## Band gap and formation energy of crystals of 5 elements: calculated values

For 14 crystals of 5 elements, the band gap and formation energy were computed with PBEsol in the unnamed plane-wave code, and the results appear in the table.

```
crystal,band gap (eV),formation energy (eV/atom)
SrAlGaGe2O8 (P3),3.32,-2.26
RbKAlAgF6 (F-43m),3.01,-2.78
SrHfTiPbO6 (I-4),2.55,-2.90
BaSrZrTiO6 (F-43m),2.42,-3.29
Ba2SrTi4PbO12 (I4/mmm),1.87,-3.02
BaSrNbAlO6 (I4/mmm),0.48,-3.02
Zr4Hf2Ni3Pt3Ge6 (P-4m2),0.45,-0.90
Al2GaInBP5 (R3m),0.16,-0.24
Hf2CoNiPt2Si4 (Cm),0.00,-0.81
Al2GaCd3Bi3Te3 (Cm),0.00,-0.14
NaAg3Sb4Se7S (R3m),0.00,-0.28
YScGa2SbN5 (Imm2),0.00,-0.59
TiTaNbCN2 (Pm),0.00,-1.01
Ni3PdIr4Si5Ge3 (Pm),0.00,-0.56
```

Where the band gap was larger, the formation energy was usually lower. The tendency did not hold for SrAlGaGe2O8 and Ba2SrTi4PbO12. Although SrAlGaGe2O8 had the larger band gap, 3.32 eV against 1.87 eV, its formation energy was higher (-2.26 eV/atom against -3.02 eV/atom).

Averaged over the 5 crystals that contain strontium, the formation energy came to -2.90 eV/atom. For the others it was -0.81 eV/atom. The highest formation energy belonged to Al2GaCd3Bi3Te3 (-0.14 eV/atom), the lowest to BaSrZrTiO6 (-3.29 eV/atom). PBEsol usually gives band gaps that are smaller than those found by measurement. The calculations left open whether all of these crystals could be made. A few existed only as predictions on paper.